We calculate the minimum direct gaps of 16 crystals of three elements. We use LDA and run the calculations in Quantum ESPRESSO. The table below shows the results. We take the structures as relaxed with r2SCAN. The formula fixes the mean atomic mass. The calculations do not produce it.

| crystal | structure | minimum direct gap (eV) | mean atomic mass (u) |
|---|---|---|---|
| MgGa2Se4 | I-42m | 1.0 | 68.52 |
| Au3AsSe3 | R3c | 1.2 | 128.96 |
| Al7As6P | R3m | 1.8 | 47.81 |
| AgNO3 | R-3c | 1.7 | 33.97 |
| Ag3AsSe3 | R3c | 1.1 | 90.78 |
| Al5GaSb6 | P-4m2 | 0.8 | 77.93 |
| AlSiP | R3m | 1.7 | 28.68 |
| Zr2HfO6 | P-3m1 | 3.6 | 50.77 |
| AlIn5N6 | P31m | 0.3 | 57.09 |
| KGeI3 | cubic perovskite | 0.4 | 98.49 |
| NaCaP | P-62m | 1.2 | 31.35 |
| GaB2N3 | Imm2 | 3.1 | 22.23 |
| RbMnBi | P4/nmm | 0.4 | 116.46 |
| BaPdTe | I4_1md | 0.2 | 123.78 |
| Al4AsP3 | Pm | 1.6 | 34.47 |
| MgCdSe2 | P3m1 | 1.0 | 73.66 |

The minimum direct gap and the mean atomic mass tend to move in opposite directions. A larger minimum direct gap usually goes with a lower mean atomic mass. An exception is Au3AsSe3 against AlIn5N6. Its minimum direct gap is larger (1.2 eV against 0.3 eV), yet its mean atomic mass is higher (128.96 u against 57.09 u). We see the same break with Zr2HfO6 and NaCaP. For Zr2HfO6, the minimum direct gap is 3.6 eV and the mean atomic mass is 50.77 u. For NaCaP, the minimum direct gap is 1.2 eV and the mean atomic mass is 31.35 u. So Zr2HfO6 has the larger minimum direct gap, yet its mean atomic mass is higher. Zr2HfO6 has the largest minimum direct gap in the table, at 3.6 eV. BaPdTe has the smallest, at 0.2 eV.